**Crystals that contain aluminium: calculated Debye temperature, electronic permittivity, static permittivity and formation energy**

All entries in the table below, the Debye temperature, electronic permittivity, static permittivity and formation energy of 8 crystals that contain aluminium, are results of calculations with PBEsol performed in the unnamed code.

```
crystal      structure  elastic Debye temperature (K)  electronic relative permittivity  static relative permittivity  formation energy (eV/atom)
Zn2AlInO5     P6_3/mmc                            465                              4.25                          10.2                     -1.9513
Al4GaInN6           Cm                            689                              5.25                           9.7                     -1.0435
AlGa4N5            R3m                            651                              5.67                          10.1                     -0.7522
AlAgSiTeSe3         P1                            226                              8.33                          10.5                     -0.4217
Al3Ga2InP6          Cm                            436                              9.44                          11.7                     -0.4420
AlAs          wurtzite                            375                              9.50                          11.5                     -0.4342
Al2InAsP2           Cm                            378                              9.60                          12.0                     -0.4161
Al2Ga4As3P3         P1                            393                             10.81                          12.9                     -0.3992
```

The Debye temperature and the formation energy broadly run against each other: where the Debye temperature is higher, the formation energy is usually lower. Compare Al2Ga4As3P3 with AlAgSiTeSe3. Although Al2Ga4As3P3 has the higher Debye temperature (393 K versus 226 K), its formation energy of -0.3992 eV/atom is higher than that of AlAgSiTeSe3, which is -0.4217 eV/atom. Averaged over the 4 crystals that contain gallium, the Debye temperature is 542 K, compared with 361 K for the remaining ones. The Debye temperature is highest for Al4GaInN6 (689 K) and lowest for AlAgSiTeSe3 (226 K).